### Crystals that contain nickel: maximum zone-centre phonon frequency without LO shift, density of states near the Fermi level, volume per atom and minimum optical phonon frequency

The maximum zone-centre phonon frequency without LO shift, density of states near the Fermi level, volume per atom and minimum optical phonon frequency in this table come from PBE calculations in VASP 6.6.1 and cover 7 crystals that contain nickel.

| crystal | max. phonon at Γ, no LO shift (cm⁻¹) | DOS within 0.2 eV of the Fermi level (states/eV per atom) | volume per atom (Å³) | min. optical phonon at Γ (cm⁻¹) |
|---|---|---|---|---|
| Zn2NiHg (P4/mmm) | 197.53 | 0.364 | 15.860 | 20.9 |
| NiS (NiAs type) | 273.40 | 0.668 | 13.368 | 85.9 |
| TiZn2Ni2Au (P4mm) | 236.89 | 0.763 | 13.885 | 69.5 |
| FeNi2 (I4/mmm) | 278.65 | 0.824 | 11.154 | 172.6 |
| VNiPt (Imm2) | 241.17 | 0.838 | 13.144 | 144.6 |
| LiNi3C (Pm-3m) | 611.04 | 0.861 | 10.605 | 136.1 |
| FeCo2Ni (Cmmm) | 283.26 | 0.947 | 11.086 | 125.0 |

Of all entries, Zn2NiHg has the largest volume per atom, at 15.860 Å³, and LiNi3C has the smallest, at 10.605 Å³. Where the volume per atom is larger, the maximum zone-centre phonon frequency without LO shift is usually lower. One exception is NiS: its volume per atom is larger than that of VNiPt (13.368 Å³ against 13.144 Å³), yet its maximum zone-centre phonon frequency without LO shift is higher (273.40 cm⁻¹ against 241.17 cm⁻¹).